Table of band gap and ionisation energy for sheets that contain tellurium

r2SCAN+D4 calculations in VASP give the band gap and ionisation energy of the 9 sheets that contain tellurium listed here. Relaxation of the structures was done separately, with r2SCAN+D3(BJ).

| crystal | form | band gap (eV) | ionisation energy (eV) |
|---|---|---|---|
| TeSeO6 | 2 layers | 3.0 | 9.552 |
| Sb4Te3Se3 | 2 layers | 0.5 | 5.055 |
| BiSbTeSe2 | single layer | 1.1 | 5.794 |
| BiSb5Te9 | single layer | 0.9 | 5.137 |
| BiSbTe3 | 2 layers | 0.7 | 5.048 |
| BiSbTe2Se | single layer | 1.0 | 5.297 |
| Bi2TeSe2 | single layer | 1.5 | 6.167 |
| InTeI | single layer | 2.4 | 6.402 |
| In2Te5 | single layer | 1.4 | 5.210 |

TeSeO6 has the highest ionisation energy, 9.552 eV, and BiSbTe3 the lowest, 5.048 eV. Ionisation energy and band gap tend to rise together, with a higher ionisation energy mostly paired with a larger band gap. One exception is Sb4Te3Se3. Its ionisation energy is higher than that of BiSbTe3, 5.055 eV against 5.048 eV, but its band gap is smaller, 0.5 eV against 0.7 eV. The 5 crystals that contain antimony have a mean ionisation energy of 5.266 eV, the others one of 6.833 eV.